### Calculated density of states near the Fermi level and mean nearest-neighbour distance of films with (100) faces

Here 14 films with (100) faces are compared by their density of states near the Fermi level and mean nearest-neighbour distance, each value calculated with PBEsol as implemented in the unnamed code.

```json
[
  {"crystal": "WMo5(100)", "crystal structure": "P2/m", "film": "5.4 Å", "DOS within 0.2 eV of the Fermi level (states/eV per atom)": 1.2, "mean nearest-neighbour distance (Å)": 2.512},
  {"crystal": "Al2NiPt(100)", "crystal structure": "I4/mmm", "film": "6.2 Å", "DOS within 0.2 eV of the Fermi level (states/eV per atom)": 0.4, "mean nearest-neighbour distance (Å)": 2.504},
  {"crystal": "FeMoSi2(100)", "crystal structure": "P2_1", "film": "13.9 Å", "DOS within 0.2 eV of the Fermi level (states/eV per atom)": 0.8, "mean nearest-neighbour distance (Å)": 2.337},
  {"crystal": "CaFe2As2(100)", "crystal structure": "I4/mmm", "film": "7.9 Å", "DOS within 0.2 eV of the Fermi level (states/eV per atom)": 0.8, "mean nearest-neighbour distance (Å)": 2.410},
  {"crystal": "CoNiRh2(100)", "crystal structure": "–", "film": "8 Å, Ni at the surface", "DOS within 0.2 eV of the Fermi level (states/eV per atom)": 1.5, "mean nearest-neighbour distance (Å)": 2.499},
  {"crystal": "Sc3RuC4(100)", "crystal structure": "Immm", "film": "8.2 Å", "DOS within 0.2 eV of the Fermi level (states/eV per atom)": 0.6, "mean nearest-neighbour distance (Å)": 1.846},
  {"crystal": "NiSi(100)", "crystal structure": "Pmmn", "film": "13.3 Å", "DOS within 0.2 eV of the Fermi level (states/eV per atom)": 0.3, "mean nearest-neighbour distance (Å)": 2.304},
  {"crystal": "TiWO4(100)", "crystal structure": "Cmmm", "film": "13.3 Å", "DOS within 0.2 eV of the Fermi level (states/eV per atom)": 0.5, "mean nearest-neighbour distance (Å)": 1.909},
  {"crystal": "TiNiSi(100)", "crystal structure": "Pnma", "film": "9.1 Å", "DOS within 0.2 eV of the Fermi level (states/eV per atom)": 0.6, "mean nearest-neighbour distance (Å)": 2.354},
  {"crystal": "YCu2Si2(100)", "crystal structure": "I4/mmm", "film": "7.9 Å", "DOS within 0.2 eV of the Fermi level (states/eV per atom)": 0.4, "mean nearest-neighbour distance (Å)": 2.449},
  {"crystal": "CaZnNiP2(100)", "crystal structure": "I-4m2", "film": "5.8 Å", "DOS within 0.2 eV of the Fermi level (states/eV per atom)": 0.4, "mean nearest-neighbour distance (Å)": 2.411},
  {"crystal": "KHg2(100)", "crystal structure": "Imma", "film": "7.6 Å", "DOS within 0.2 eV of the Fermi level (states/eV per atom)": 0.4, "mean nearest-neighbour distance (Å)": 3.172},
  {"crystal": "TiW(100)", "crystal structure": "Cmmm", "film": "7.8 Å", "DOS within 0.2 eV of the Fermi level (states/eV per atom)": 1.2, "mean nearest-neighbour distance (Å)": 2.623},
  {"crystal": "LaCuAuGe2(100)", "crystal structure": "I-4m2", "film": "10.7 Å", "DOS within 0.2 eV of the Fermi level (states/eV per atom)": 0.4, "mean nearest-neighbour distance (Å)": 2.627}
]
```

The mean nearest-neighbour distance ranges from 1.846 Å for Sc3RuC4(100) up to 3.172 Å for KHg2(100). No clear connection between density of states near the Fermi level and mean nearest-neighbour distance can be read from these values.